## Films with (010) faces: density of states near the Fermi level and mean nearest-neighbour distance

The table lists density of states near the Fermi level and mean nearest-neighbour distance for 11 films with (010) faces, calculated with r2SCAN in VASP 6.6.1.

| crystal | crystal structure | film | DOS within 0.2 eV of the Fermi level (states/eV per atom) | mean nearest-neighbour distance (Å) |
|---|---|---|---|---|
| BaN2(010) | C2/c | 8.7 Å | 0.546 | 1.70 |
| Ti3MoN2(010) | Imm2 | 8.3 Å | 0.790 | 2.02 |
| ZrTiN2(010) | C2/m | 7.8 Å | 0.506 | 2.07 |
| HfTiC(010) | Cmmm | 11.5 Å | 0.620 | 2.17 |
| CuAsS(010) | Pnma | 7.5 Å | 0.286 | 2.24 |
| NiSi(010) | Pmmn | 11.4 Å | 0.346 | 2.30 |
| TiCoSi4(010) | Amm2 | 5.2 Å | 0.442 | 2.37 |
| PtIrSiGe(010) | Pmn2_1 | 11.0 Å | 0.528 | 2.44 |
| Pd2SiGe(010) | Pmc2_1 | 12.3 Å | 0.402 | 2.44 |
| Cu2Pt(010) | P2_1/m | 6.7 Å | 0.458 | 2.51 |
| TiAl2(010) | Pmmn | 5.6 Å | 0.884 | 2.75 |

The density of states near the Fermi level ranges from 0.286 states/eV per atom for CuAsS(010) to 0.884 states/eV per atom for TiAl2(010). The table shows no clear relation between density of states near the Fermi level and mean nearest-neighbour distance. The 5 crystals that contain titanium have a mean density of states near the Fermi level of 0.648 states/eV per atom, the others one of 0.428 states/eV per atom.